So what we're looking at is minimum direct gap, static permittivity and lattice parameter a for 7 crystals of space group Pmmn, all calculated with PBE+D3(BJ) in VASP.

```
crystal,minimum direct gap (eV),static relative permittivity,a (Å)
InBrO,2.19,8,3.6610
ZrBrN,1.81,17,3.6034
HfBrN,2.13,15,3.5530
ZrNCl,1.84,18,3.5290
AlIO,2.18,12,3.5030
AlClO,5.99,7,3.1494
AlOF,5.59,6,2.8626
```

If you sort by minimum direct gap, the static permittivity mostly goes down, so a larger minimum direct gap tends to come with a lower static permittivity. If you compare ZrNCl with ZrBrN, it goes against the trend. ZrNCl has the larger minimum direct gap (1.84 eV against 1.81 eV), and still its static permittivity (18) is higher than that of ZrBrN (17). For static permittivity, the two ends are ZrNCl at 18 and AlOF at 6. Take the 4 crystals that contain oxygen. Their mean static permittivity is 8. For the remaining crystals it's 17.